### The band gaps of crystals that contain zinc

For 9 crystals that contain zinc we have calculated the band gaps with LDA, using GPAW 26.7.0, and the results are collected in the following table. The geometry of each crystal comes from an earlier relaxation with r2SCAN, which is a different method from the one used here. Unlike the other columns, the mean atomic mass is not calculated but follows from the formula alone.

```
crystal     structure  mean atomic mass (u)  band gap (eV)
MgZnSiO4           Cm                    26           2.35
MgZnO2       I4_1/amd                    30           1.92
ZnAg2SnH8        P3m1                    34           0.00
ZnGa2O4        spinel                    38           2.52
ZnBeSi2As4      I-42m                    54           0.33
ZnHgS2             Cm                    83           0.34
ZnPbP2          I-42d                    84           0.00
ZnCu2PbSe4      I-42m                    89           0.00
ZnAu3            Cmmm                   164           0.00
```

On the whole, the mean atomic mass is lower where the band gap is larger. This is a tendency, not a strict law. One departure from the rule is found in ZnHgS2, whose band gap of 0.34 eV is larger than the 0.00 eV of ZnAg2SnH8, while its mean atomic mass of 83 u is higher than the 34 u of ZnAg2SnH8. Taking the 3 crystals that contain oxygen on their own, we find a mean band gap of 2.26 eV. For the remaining crystals the mean is 0.11 eV. It should be kept in mind that such calculations say nothing about whether each of these crystals can actually be made. Some of them exist only on paper.